We calculate density and volume per atom for 8 crystals of space group P4/mmm that contain tungsten with PBE, using VASP 6.6.1, and list them below. The calculations do not produce the mean atomic mass. The formula determines it.

```
crystal	density (g/cm³)	mean atomic mass (u)	volume per atom (Å³)
WSO6	5.2	39	12.5
WSeO6	5.5	45	13.5
WTeO6	6.0	51	14.0
TiAl5CoW	6.0	53	14.7
Cs2WCl2F4	4.5	66	24.3
HfWO4	11.3	71	10.5
Ni2W3	15.8	134	14.0
ZnPdW6	16.9	159	15.7
```

Sorting by mean atomic mass roughly sorts by density too: the higher the mean atomic mass, the higher the density, on the whole. Compare Cs2WCl2F4 with WSeO6: the mean atomic mass of Cs2WCl2F4 is higher at 66 u (against 45 u), but its density of 4.5 g/cm³ is lower than the 5.5 g/cm³ of WSeO6. Density is mean atomic mass over volume per atom. The atoms of Cs2WCl2F4 are heavier than those of WSeO6, but they also take up more room, 24.3 Å³ against 13.5 Å³. That is why Cs2WCl2F4 ends up less dense.